We calculated the density of states near the Fermi level and mean nearest-neighbour distance of 8 sheets that contain tellurium with PBE+D3(BJ), using GPAW. The values are collected below.

```
crystal	form	DOS within 0.2 eV of the Fermi level (states/eV per atom)	mean nearest-neighbour distance (Å)
HfTeS	turned 180°, Te over Hf	0.220	2.653
Pt2TeSe3	single layer	0.224	2.563
TaTeSe	4 layers	0.857	2.660
HfTeSe	parallel, Te over Se	0.214	2.738
ZrHfTe2Se2	single layer	0.209	2.743
WMoTe4	single layer	0.194	2.735
W4Te7Se	2 layers	0.218	2.716
TiTeSe	3 layers	0.421	2.608
```

At the two ends of the density of states near the Fermi level range are TaTeSe, with 0.857 states/eV per atom, and WMoTe4, with 0.194 states/eV per atom. Crystals with a larger mean nearest-neighbour distance mostly have a lower density of states near the Fermi level. An exception appears with TaTeSe, whose mean nearest-neighbour distance of 2.660 Å exceeds that of Pt2TeSe3 (2.563 Å). Its density of states near the Fermi level, 0.857 states/eV per atom, is nevertheless higher than that of Pt2TeSe3, 0.224 states/eV per atom.